**How crystals that contain carbon compare: density of states near the Fermi level and formation energy**

Quantum ESPRESSO 7.5 was used to compute the density of states near the Fermi level and formation energy of 12 crystals that contain carbon with rev-vdW-DF2. The table collects the results.

```
crystal           DOS within 0.2 eV of the Fermi level (states/eV per atom)  formation energy (eV/atom)
ZrSi4Ge4C (R3m)                                                       0.468                        0.25
Sn2Te2C (I4/mmm)                                                      0.389                        0.59
GeSn2C2 (Imm2)                                                        0.359                        0.88
GeSn2C2 (R3m)                                                         0.333                        0.69
SnC (Imm2)                                                            0.263                        1.00
LiSn2C4 (Amm2)                                                        0.255                        0.70
GePbTeC (P3m1)                                                        0.238                        0.35
InAuB2C2 (P-3m1)                                                      0.227                        0.41
GeSnPb2C2 (P3m1)                                                      0.225                        1.03
B2TeC (R3m)                                                           0.207                        0.75
Si2GeC2 (Imm2)                                                        0.176                        0.57
SiC (rock salt)                                                       0.147                        0.44
```

Knowing the density of states near the Fermi level of a crystal in this table tells you little about its formation energy. Similar density of states near the Fermi level does not mean similar formation energy. InAuB2C2 and GeSnPb2C2 show this, with a density of states near the Fermi level of 0.227 states/eV per atom and 0.225 states/eV per atom but a formation energy of 0.41 eV/atom and 1.03 eV/atom.